**Crystals that contain mercury: volume per atom and effective electron mass**

Listed here are 13 crystals that contain mercury together with their volume per atom and effective electron mass, each obtained from an LDA calculation in VASP.

```
crystal	volume per atom (Å³)	electron mass (mₑ)
Li3Hg2SbO6 (C2/m)	11.286	0.31
Cs2Hg2Sb2SeS5 (Cm)	27.974	0.25
CdHgC2N4 (R-3m)	13.047	0.64
MgCd2HgSe4 (I-42m)	27.020	0.06
MgZnCdHgTe4 (I-4)	31.431	0.07
Mg3Cd4HgTe8 (Pm)	32.964	0.08
HgSnS3 (R-3)	21.828	0.08
CsHgSbSe3 (Cmc2_1)	29.749	0.19
Zn5CdHg2Te8 (Pm)	29.340	0.05
ZnCdHgS3 (Imm2)	22.359	0.08
ZnHgF4 (Cmmm)	13.493	0.39
Mg4CdHgO6 (P2/m)	10.417	0.27
HgCN2 (R-3m)	13.452	0.53
```

Of the crystals in the table, CdHgC2N4 has the largest effective electron mass, at 0.64 mₑ, and Zn5CdHg2Te8 has the smallest, at 0.05 mₑ. Crystals with a larger effective electron mass tend to have a smaller volume per atom, though the trend is not strict.

Compare Cs2Hg2Sb2SeS5 with HgSnS3. The former has the larger effective electron mass, 0.25 mₑ against 0.08 mₑ, but its volume per atom is larger, 27.974 Å³ against 21.828 Å³. The 3 crystals that contain tellurium have a mean effective electron mass of 0.07 mₑ, while the remaining ones average 0.28 mₑ.